Calculations with LDA in SIESTA have now been completed for 10 crystals that contain sulfur, and the table presents the resulting shear modulus, mean nearest-neighbour distance, bulk modulus and density.

| crystal | shear modulus (GPa) | mean nearest-neighbour distance (Å) | bulk modulus (GPa) | density (g/cm³) |
|---|---|---|---|---|
| Li3TaS4 (P-43m) | 6.30 | 2.34 | 11.10 | 2.647 |
| AlPbS2F (P4/mmm) | 64.35 | 2.31 | 98.29 | 6.197 |
| SiSeS (P3m1) | 32.51 | 2.37 | 46.23 | 4.050 |
| MgScS2I (I-4m2) | 10.71 | 2.53 | 59.53 | 3.391 |
| BiSbS3 (R3m) | 32.22 | 2.75 | 50.97 | 5.955 |
| Cd2SO (P4/mmm) | 44.04 | 2.47 | 116.04 | 7.179 |
| Sn4Te2SeS (Pm) | 22.68 | 2.82 | 40.10 | 6.324 |
| PtSnS4 (C2/m) | 30.33 | 2.42 | 48.53 | 6.223 |
| MgS (rock salt) | 56.86 | 2.58 | 78.34 | 2.739 |
| SnS (NiAs type) | 24.19 | 2.88 | 57.24 | 5.339 |

The shear modulus ranges from 6.30 GPa for Li3TaS4 to 64.35 GPa for AlPbS2F. A higher bulk modulus is, for the most part, accompanied by a higher shear modulus. The comparison of MgScS2I with SiSeS runs against this tendency. Although the bulk modulus of MgScS2I is higher, at 59.53 GPa compared with 46.23 GPa, its shear modulus of 10.71 GPa is lower than the 32.51 GPa of SiSeS.